Computed surface energy, band gap, ionisation energy and mean nearest-neighbour distance of films with (11-20) faces that contain phosphorus

For 7 films with (11-20) faces that contain phosphorus I ran r2SCAN calculations in VASP. The table gives the resulting surface energy, band gap, ionisation energy and mean nearest-neighbour distance.

| crystal | crystal structure | film | surface energy (J/m²) | band gap (eV) | ionisation energy (eV) | mean nearest-neighbour distance (Å) |
|---|---|---|---|---|---|---|
| InBP2(11-20) | R3m | 5.4 Å | 0.22 | 0.235 | 4.29 | 2.074 |
| Al2InBP4(11-20) | P3m1 | 9.4 Å | 0.41 | 1.192 | 5.16 | 2.213 |
| Al2SbP(11-20) | R3m | 16.6 Å | 0.62 | 0.753 | 4.96 | 2.433 |
| ZnIn4P4S(11-20) | R3m | 8.2 Å | 0.64 | 1.617 | 5.50 | 2.451 |
| AlInSbP(11-20) | R3m | 10.8 Å | 0.65 | 1.099 | 5.23 | 2.470 |
| Al3Ga2Sb4P(11-20) | R3m | 8.5 Å | 0.58 | 1.030 | 5.07 | 2.556 |
| Mg2PCl(11-20) | P-6m2 | 9.0 Å | 0.24 | 2.340 | 5.19 | 2.566 |

The band gap and the ionisation energy tend to rise together in this table. Al2InBP4(11-20) and AlInSbP(11-20) go against this. Al2InBP4(11-20) has the larger band gap (1.192 eV against 1.099 eV), yet its ionisation energy is lower: 5.16 eV against 5.23 eV. Of all entries, ZnIn4P4S(11-20) has the highest ionisation energy (5.50 eV) and InBP2(11-20) the lowest (4.29 eV).